The following 8 crystals of three elements are shown with minimum direct gaps. The calculations used WC and were run in SIESTA. The crystal structures used here were relaxed beforehand with PBE. Unlike the other values, the mean atomic mass follows directly from the formula.

| crystal | structure | mean atomic mass (u) | minimum direct gap (eV) |
|---|---|---|---|
| SiGeO4 | Pc | 27 | 4.106 |
| CaHfO3 | cubic perovskite | 53 | 3.918 |
| HfGeO4 | I4_1/a | 53 | 3.808 |
| CsPbI3 | Pnma | 144 | 2.498 |
| K2SnBr6 | P4/mnc | 75 | 1.448 |
| TlPt2S3 | P-3m1 | 115 | 0.975 |
| ZnCdTe2 | P3m1 | 108 | 0.659 |
| Pb3SeS2 | C2/m | 127 | 0.404 |

- The mean atomic mass and the minimum direct gap tend to run opposite. A higher mean atomic mass usually comes with a smaller minimum direct gap.
- This does not hold for CsPbI3 and ZnCdTe2. CsPbI3 has the higher mean atomic mass of the two, 144 u against 108 u. Its minimum direct gap of 2.498 eV is larger than the 0.659 eV of ZnCdTe2.
- The minimum direct gap ranges from 0.404 eV for Pb3SeS2 to 4.106 eV for SiGeO4.